Listed below are 7 single layers with their minimum direct gap and effective electron mass, as computed with r2SCAN in GPAW. The structures used here had been relaxed previously with a separate method, r2SCAN+D3(BJ).

<table>
<tr><th>crystal</th><th>minimum direct gap (eV)</th><th>electron mass (mₑ)</th></tr>
<tr><td>CdCl2</td><td>4.663</td><td>0.47</td></tr>
<tr><td>HfS2</td><td>2.410</td><td>0.45</td></tr>
<tr><td>Ga2In2Se3S</td><td>2.270</td><td>0.18</td></tr>
<tr><td>PtSnS4</td><td>1.973</td><td>0.50</td></tr>
<tr><td>WSeS</td><td>1.845</td><td>0.33</td></tr>
<tr><td>Mo2SeS3</td><td>1.728</td><td>0.47</td></tr>
<tr><td>Sn4TeSe4S3</td><td>1.053</td><td>0.32</td></tr>
</table>

The values show no systematic dependence of the effective electron mass on the minimum direct gap. Of the crystals listed, CdCl2 has the largest minimum direct gap (4.663 eV) and Sn4TeSe4S3 the smallest (1.053 eV).